Results for point defects in crystals that contain tungsten: change in volume per atom and distance to the site's neighbours

The table gives change in volume per atom and distance to the site's neighbours for 16 point defects in crystals that contain tungsten, calculated with EAM in LAMMPS 22 Jul 2025.

```
crystal   crystal structure                                               defect  change in volume (%)  mean distance to neighbours (Å)
TaW                    Cmmm                                             6.25% Fe                 -0.82                            2.741
FeW3                  Fm-3m                           Cu-doped, cell of 32 atoms                 -0.71                            2.638
TaW5Mo2                  Pm                           Fe-doped, cell of 32 atoms                 -0.67                            2.702
TaCo6W                P-6m2  8.33% Ni, +0.75% biaxial strain in the (0001) plane                 -0.08                            2.554
TaWMo2                 Cmm2                                             11.1% Ti                 -0.06                            2.782
WMo5                   P2/m                                               25% Ta                  0.35                            2.736
W2Mo                 I4/mmm                           Ta-doped, cell of 27 atoms                  0.35                            2.746
WMo7                  Im-3m                           Au-doped, cell of 32 atoms                  0.41                            2.737
W3Mo2                I4/mmm                           Ta-doped, cell of 25 atoms                  0.44                            2.742
Ta5W4Mo              P4/mmm                           Zr-doped, cell of 40 atoms                  0.48                            2.833
W5Mo                   Cmmm                                               10% Ta                  0.90                            2.753
WMo4                   C2/m                                             12.5% Ta                  1.15                            2.738
WMo                    Pmmm                                             12.5% Zr                  1.51                            2.776
Ta3WMo2                Amm2                                               25% Ag                  1.53                            2.998
W3Mo                   Cmmm                                             8.33% Zr                  1.57                            2.785
TaAl5CuW             P4/mmm                           Ag-doped, cell of 32 atoms                  2.32                            2.912
```

- The smallest change in volume per atom is that of TaW with 6.25% Fe, -0.82 %. The largest is that of Ag-doped TaAl5CuW, 2.32 %.
- On the whole, the distance to the site's neighbours is larger where the change in volume per atom is larger.
- WMo4 with 12.5% Ta and TaWMo2 with 11.1% Ti are an exception. The change in volume per atom of WMo4 with 12.5% Ta, 1.15 %, exceeds that of TaWMo2 with 11.1% Ti, -0.06 %, yet the distance to the site's neighbours of WMo4 with 12.5% Ta is smaller: 2.738 Å against 2.782 Å.